Listed below are the effective hole mass, bulk modulus and lattice parameter c of 11 crystals of space group P312, as calculated with PBE in VASP.

```
crystal	hole mass (mₑ)	bulk modulus (GPa)	c (Å)
NaCaLaBr6	1.23	20.3	6.584
PbSbAsO6	0.68	102.8	5.505
LiPtClO6	1.73	73.7	4.717
HgSbAsO6	1.01	111.0	5.061
TaPbAsO6	0.61	101.7	5.434
NbPbAsO6	0.63	98.7	5.416
CdMoSnO6	1.27	102.9	4.852
NaCaLaI6	0.87	16.4	7.171
NaCaLaCl6	1.70	24.5	6.181
BaNbAsO6	1.59	93.2	5.750
BaNbSbO6	2.02	83.8	5.774
```

In most cases, the bulk modulus is lower where the lattice parameter c is larger. One deviation is seen for PbSbAsO6 compared with LiPtClO6: the lattice parameter c is larger for PbSbAsO6 (5.505 Å) than for LiPtClO6 (4.717 Å), whereas the bulk modulus of PbSbAsO6 (102.8 GPa) is higher than that of LiPtClO6 (73.7 GPa).